### Worked example: density and volume per atom of crystals of space group P3m1

The density and volume per atom of 9 crystals of space group P3m1 were calculated with WC in Quantum ESPRESSO 7.5, and the results are collected in the following table. Note that the column for the mean atomic mass comes from the formula alone and not from the calculations.

| crystal | mean atomic mass (u) | density (g/cm³) | volume per atom (Å³) |
|---|---|---|---|
| Si3Sn | 50.74 | 3.611 | 23.337 |
| MgCdSeS | 61.94 | 4.054 | 25.367 |
| MgZnTe2 | 86.22 | 4.678 | 30.606 |
| Zn3TeS2 | 64.64 | 4.871 | 22.037 |
| InAlSb2 | 96.33 | 5.034 | 31.779 |
| Cd3TeS2 | 88.16 | 5.296 | 27.644 |
| AlInBiP | 95.44 | 5.577 | 28.418 |
| Al2InBi3 | 132.62 | 6.486 | 33.953 |
| Hg3TeS2 | 132.25 | 7.766 | 28.279 |

Of all the crystals in the table, Hg3TeS2 has the highest density, 7.766 g/cm³, and Si3Sn the lowest, 3.611 g/cm³. If we order the crystals by density, the mean atomic mass mostly increases along the list, so a higher density tends to come with a higher mean atomic mass.

A case that runs against it is Zn3TeS2, whose density of 4.871 g/cm³ exceeds the 4.678 g/cm³ of MgZnTe2, while its mean atomic mass of 64.64 u is lower than the value for MgZnTe2, 86.22 u. Although the atoms of MgZnTe2 are heavier, it is the less dense of the two, because those atoms take up more room: the volume per atom is 30.606 Å³ for MgZnTe2, against 22.037 Å³ for Zn3TeS2. Since density is mean atomic mass divided by volume per atom, the larger volume outweighs the larger mass. Along Zn3TeS2 4.871 g/cm³, Cd3TeS2 5.296 g/cm³, Hg3TeS2 7.766 g/cm³, where only one element is exchanged for its heavier neighbour in the same group, the density goes up each time.